## Crystals that contain scandium: isotopically pure lattice thermal conductivity at 300 K and elastic constant C44

The data set covers 7 crystals that contain scandium. For each of them the table gives the isotopically pure lattice thermal conductivity at 300 K and elastic constant C44, calculated with PET-OMat-S in UPET.

| crystal | structure | lattice thermal conductivity at 300 K, single isotopes (W/(m K)) | C44 (GPa) |
|---|---|---|---|
| LiScS2 | R-3m | 4 | 24.31 |
| ScAl2InN4 | R3m | 7 | 107.96 |
| ScAl2GaN4 | R3m | 9 | 114.14 |
| ScGaIn2O6 | P-6m2 | 10 | 73.30 |
| ScPdSb | half-Heusler | 12 | 59.27 |
| ScNiSb | half-Heusler | 13 | 66.66 |
| ScAl2GaN4 | I-4 | 42 | 110.69 |

I could not find a clear link between the elastic constant C44 and the isotopically pure lattice thermal conductivity at 300 K in these data. I split the table into the 3 crystals that contain aluminium and the others. The mean elastic constant C44 is 110.93 GPa for the first group and 55.88 GPa for the second.